**Data for films that contain germanium: electron affinity, band gap and surface energy relative to the bulk and H2**

For each of 10 films that contain germanium, the table gives the electron affinity, band gap and surface energy relative to the bulk and H2 as calculated with PBE in CP2K 2026.2.

| crystal | crystal structure | film | electron affinity (eV) | band gap (eV) | surface energy against bulk and H2 (J/m²) |
|---|---|---|---|---|---|
| Si3Ge(010) | P2_1/m | 5.8 Å, H-capped | 3.0 | 2.2 | 0.2 |
| Si3GeSn2(100) | Imm2 | 8.2 Å, H-capped | 3.5 | 0.9 | 0.2 |
| SiGe(110) | zinc blende | 7.8 Å, H-capped | 3.0 | 1.3 | 0.2 |
| SiGe2Sn(11-20) | R3m | 8.4 Å, H-capped | 3.6 | 1.0 | 0.2 |
| Si2Ge3Sn(100) | I-4m2 | 6.1 Å, H-capped | 3.2 | 1.1 | 0.2 |
| SiGe2(100) | C2/m | 12.0 Å, H-capped | 3.5 | 0.9 | 0.3 |
| GeSn(10-10) | P-3m1 | 3.8 Å, H-capped | 3.9 | 0.4 | 0.3 |
| SiGe7(110) | C2/m | 13.0 Å, H-capped | 3.6 | 0.4 | 0.3 |
| SiGeSn(100) | C2/m | 12.4 Å, H-capped | 4.0 | 0.4 | 0.4 |
| Ge5Sn(110) | C2/m | 7.9 Å, H-capped | 3.6 | 1.3 | 0.4 |

The table shows a broad inverse relation between band gap and electron affinity: a larger band gap usually accompanies a smaller electron affinity. An exception is Ge5Sn(110): its band gap is larger than that of Si3GeSn2(100) (1.3 eV against 0.9 eV), yet its electron affinity is larger (3.6 eV against 3.5 eV).